Below are 15 films with (001) faces with their mean nearest-neighbour distance and density of states near the Fermi level, each calculated with PBEsol using the unnamed plane-wave code.

| crystal | crystal structure | film | mean nearest-neighbour distance (Å) | DOS within 0.2 eV of the Fermi level (states/eV per atom) |
|---|---|---|---|---|
| Ti2WO5(001) | – | 10 Å, W at the surface | 1.8805 | 0.489 |
| Sr2CrO4(001) | I4/mmm | 6.3 Å | 2.1044 | 0.421 |
| Ta4NbC4(001) | I4/m | 4.4 Å | 2.1410 | 0.500 |
| TiNi2Si3(001) | – | 8 Å, Ti at the surface | 2.2807 | 0.777 |
| Pd4S(001) | P-42_1c | 8.3 Å | 2.2816 | 0.614 |
| Co3Se4(001) | C2/m | 15.8 Å | 2.2972 | 0.829 |
| MnSi(001) | P2_13 | 6.7 Å | 2.3240 | 0.600 |
| CdO(001) | rock salt | 14.1 Å | 2.3385 | 0.193 |
| FeCo4Ru(001) | – | 8 Å, Ru at the surface | 2.3970 | 1.136 |
| LuS(001) | rock salt | 10.6 Å | 2.6058 | 0.459 |
| AuSn4(001) | Ccce | 13.0 Å | 2.7778 | 0.471 |
| Nb(001) | bcc | 14.7 Å | 2.7795 | 1.163 |
| Al(001) | – | 10 Å, Al at the surface | 2.8339 | 0.477 |
| Y5In10Au3Te12(001) | – | 9 Å, In at the surface | 2.9031 | 0.402 |
| ThBiSe(001) | P4/nmm | 8.7 Å | 3.1131 | 0.536 |

The density of states near the Fermi level spans from 0.193 states/eV per atom for CdO(001) to 1.163 states/eV per atom for Nb(001). The mean nearest-neighbour distance and the density of states near the Fermi level do not show any clear connection across these crystals. A similar mean nearest-neighbour distance does not mean a similar density of states near the Fermi level. For AuSn4(001) and Nb(001) the mean nearest-neighbour distance is 2.7778 Å and 2.7795 Å, but the density of states near the Fermi level is 0.471 states/eV per atom and 1.163 states/eV per atom. Crystals that contain oxygen, 3 in this table, average 0.368 states/eV per atom in density of states near the Fermi level, while the others average 0.664 states/eV per atom.